A comparison of mean nearest-neighbour distance and surface energy among films that contain gold

For each of 11 films that contain gold, we calculated the mean nearest-neighbour distance and surface energy with PET-OMat-S, using UPET.

| crystal | crystal structure | film | mean nearest-neighbour distance (Å) | surface energy (J/m²) |
|---|---|---|---|---|
| AuPdSn8(100) | C222 | 6.6 Å | 2.799 | 0.36 |
| AuSn(10-10) | NiAs type | 11.3 Å | 2.813 | 0.54 |
| AgAu3(010) | C2/m | 8.6 Å | 2.845 | 0.86 |
| Ga2Au(110) | antifluorite | 6.6 Å | 2.656 | 0.62 |
| Au3Pd2(100) | C2/m | 8.1 Å | 2.791 | 1.23 |
| Cu3AuSn4(010) | C2/m | 6.4 Å | 2.626 | 0.74 |
| MnAu4(110) | I4/m | 4.6 Å | 2.732 | 0.95 |
| Li2GaAu(110) | F-43m | 8.7 Å | 2.634 | 0.76 |
| Mn2Au5(100) | C2/m | 13.5 Å | 2.775 | 1.12 |
| Hf4ZnAu(100) | C2/m | 22.7 Å | 2.913 | 2.15 |
| LaAu(010) | Cmcm | 17.0 Å | 3.131 | 0.55 |

Knowing the surface energy of a crystal in this set tells us little about its mean nearest-neighbour distance. LaAu(010) has the largest mean nearest-neighbour distance in the set, at 3.131 Å, while the smallest mean nearest-neighbour distance belongs to Cu3AuSn4(010), at 2.626 Å.